This section collects the band gap and effective electron mass of 6 crystals of three elements. Every value was obtained from PBE+D3 calculations carried out in VASP. Structural relaxation had been carried out with r2SCAN before the properties were calculated.

```
crystal,band gap (eV),electron mass (mₑ)
K2SeBr6 (Fm-3m),1.6,0.35
Ca5ZnO6 (P-6m2),2.4,0.48
Al2SbAs (Pmm2),0.9,0.16
AlGa2As3 (Pm),0.9,0.06
KAgBr2 (P-3m1),2.3,0.30
CsCu2Br3 (Cmcm),1.5,0.33
```

Sorting the crystals by effective electron mass reveals a general tendency for the band gap to be larger where the effective electron mass is larger. Comparing K2SeBr6 with KAgBr2 shows a departure from the tendency: K2SeBr6 has the larger effective electron mass (0.35 mₑ versus 0.30 mₑ) but the smaller band gap (1.6 eV versus 2.3 eV).